Calculated effective electron mass and elastic constant C33 for crystals that contain rubidium

The table lists the effective electron mass and elastic constant C33 of 9 crystals that contain rubidium, all calculated with PBEsol in GPAW 26.7.0.

| crystal | electron mass (mₑ) | C33 (GPa) |
|---|---|---|
| CsRbMg2I3Br3 (P-6m2) | 0.288 | 33.26 |
| RbSnAs (P6_3mc) | 0.144 | 43.03 |
| Rb2SnPbI6 (P4/mmm) | 0.101 | 44.11 |
| RbLuTe2 (R-3m) | 0.418 | 54.62 |
| RbAgCl2 (P-3m1) | 0.348 | 59.12 |
| CsRbF2 (P4/mmm) | 0.420 | 86.00 |
| RbLuF4 (R-3m) | 0.491 | 87.19 |
| RbLiSe (P4/nmm) | 0.253 | 35.42 |
| RbBiTe2 (R-3m) | 0.137 | 44.28 |

The effective electron mass and the elastic constant C33 largely go together: a larger effective electron mass usually comes with a higher elastic constant C33. Not every pair fits, however. Compared with Rb2SnPbI6, CsRbMg2I3Br3 has the larger effective electron mass, 0.288 mₑ against 0.101 mₑ, and still its elastic constant C33 of 33.26 GPa is lower than the 44.11 GPa of Rb2SnPbI6.

The same departure appears when RbLiSe is set against RbBiTe2, since RbLiSe has the larger effective electron mass of the two (0.253 mₑ versus 0.137 mₑ) while its elastic constant C33 is lower, at 35.42 GPa as opposed to 44.28 GPa. Of the crystals in the table, RbLuF4 has the highest elastic constant C33, at 87.19 GPa, while CsRbMg2I3Br3 has the lowest, at 33.26 GPa.